## Values of ionisation energy and minimum direct gap for films with (110) faces

Listed are 12 films with (110) faces with their ionisation energy and minimum direct gap, each calculated with PBEsol in SIESTA.

\begin{tabular}{lrrrr}
\hline
crystal & crystal structure & film & ionisation energy (eV) & minimum direct gap (eV) \\
\hline
TiSnS4(110) & – & 8 Å, S at the surface & 5.9 & 0.50 \\
InP(110) & zinc blende & 16.6 Å & 5.1 & 1.13 \\
GaInTl2Se4(110) & P2/m & 13.6 Å & 4.6 & 1.21 \\
Cs2NaScI6(110) & Fm-3m & 12.6 Å & 5.5 & 1.96 \\
RbBr(110) & rock salt & 14.5 Å & 5.1 & 3.98 \\
Ga2SbAs(110) & – & 9 Å, As at the surface & 4.8 & 0.79 \\
Ga3Sb2As(110) & Cmc2\_1 & 12.4 Å & 4.6 & 1.01 \\
LiZnP(110) & – & 8 Å, Li at the surface & 4.0 & 1.66 \\
TlBr(110) & rock salt & 13.9 Å & 5.1 & 2.41 \\
MgZnTe2(110) & – & 11 Å, Te at the surface & 5.5 & 2.29 \\
Li2Zn3InN3(110) & – & 10 Å, In at the surface & 4.1 & 1.11 \\
CsTlICl(110) & P4mm & 13.7 Å & 4.7 & 2.96 \\
\hline
\end{tabular}

The values of ionisation energy and minimum direct gap in the table appear unrelated. At the extremes of ionisation energy stand TiSnS4(110) with 5.9 eV and LiZnP(110) with 4.0 eV.